**Formation energies of crystals that contain nitrogen**

Using Quantum ESPRESSO at the PBEsol level, we obtain the formation energies for 12 crystals that contain nitrogen. The table below summarizes them. The calculations do not produce the mean atomic mass. We obtain it from the formula.

```json
[
  {"crystal": "NaAu2N", "structure": "P4/mmm", "formation energy (eV/atom)": 0.37, "mean atomic mass (u)": 107.7},
  {"crystal": "ZrHf2BCN", "structure": "Pc", "formation energy (eV/atom)": -1.20, "mean atomic mass (u)": 80.8},
  {"crystal": "Zr3Hf2TiN4", "structure": "Cm", "formation energy (eV/atom)": -1.54, "mean atomic mass (u)": 73.5},
  {"crystal": "TiTa2Nb2N5", "structure": "C2/m", "formation energy (eV/atom)": -1.35, "mean atomic mass (u)": 66.6},
  {"crystal": "Zr5HfCN5", "structure": "P3m1", "formation energy (eV/atom)": -1.82, "mean atomic mass (u)": 59.7},
  {"crystal": "Ga2In5N7", "structure": "R3m", "formation energy (eV/atom)": -0.14, "mean atomic mass (u)": 58.0},
  {"crystal": "Ga7As2P3N2", "structure": "Imm2", "formation energy (eV/atom)": -0.24, "mean atomic mass (u)": 54.2},
  {"crystal": "Nb2CN", "structure": "P4/nmm", "formation energy (eV/atom)": -0.92, "mean atomic mass (u)": 53.0},
  {"crystal": "YScIn2N4", "structure": "P4/mmm", "formation energy (eV/atom)": -0.86, "mean atomic mass (u)": 52.4},
  {"crystal": "VCr2MoN4", "structure": "Pmm2", "formation energy (eV/atom)": -0.86, "mean atomic mass (u)": 38.4},
  {"crystal": "YAlN2", "structure": "P4/nmm", "formation energy (eV/atom)": -1.39, "mean atomic mass (u)": 36.0},
  {"crystal": "Al2InN3", "structure": "C2/m", "formation energy (eV/atom)": -0.69, "mean atomic mass (u)": 35.1}
]
```

NaAu2N shows the highest formation energy in the table (0.37 eV/atom), while Zr5HfCN5 shows the lowest (-1.82 eV/atom). Knowing the mean atomic mass of a crystal in this table tells little about its formation energy.

Such calculations do not establish that all of these crystals can be made, and some of them have so far appeared only on paper.